Calculated densities of states near the Fermi level for crystals of four elements

We consider 13 crystals of four elements. Their densities of states near the Fermi level were calculated with Quantum ESPRESSO at the rSCAN level and are listed below. The calculations use structures that had previously been relaxed with PBE. The mean atomic mass is included for reference. It is derived from the formula, not from the calculations.

```
crystal	structure	mean atomic mass (u)	DOS within 0.2 eV of the Fermi level (states/eV per atom)
YVCoAu	Amm2	98.9	0.64
Ni2Pt2IrSi4	P3m1	90.2	0.40
TiNi3Ru3W	Pmm2	88.9	0.91
Ni2Pt2MoSi4	P3m1	79.5	0.62
Ta2NbVSi4	Pmmm	77.3	0.49
Hf2NbVSi4	Pmmm	76.6	0.52
CoNi2Pt2Si4	P3m1	75.4	0.46
Hf2CoNi3Si4	C222	70.4	0.41
Zr2NbVSi4	Pmmm	54.8	0.55
BaSrNb2O6	P4/mmm	50.7	0.25
BaCaNb2O6	P4/mmm	45.9	0.25
CoNi2RuB4	Pm	40.1	0.38
FeCoNi2B4	Pm	34.4	0.39
```

In general, a higher density of states near the Fermi level goes together with a higher mean atomic mass. Zr2NbVSi4 and Ni2Pt2IrSi4 form an exception: with density of states near the Fermi level values of 0.55 states/eV per atom and 0.40 states/eV per atom, the mean atomic mass of Zr2NbVSi4 (54.8 u) is lower than that of Ni2Pt2IrSi4 (90.2 u). The tendency is also not followed by FeCoNi2B4 and BaSrNb2O6. In this pair it is FeCoNi2B4 that has the higher density of states near the Fermi level, at 0.39 states/eV per atom compared with 0.25 states/eV per atom for BaSrNb2O6. Its mean atomic mass, however, is lower, amounting to 34.4 u as against 50.7 u.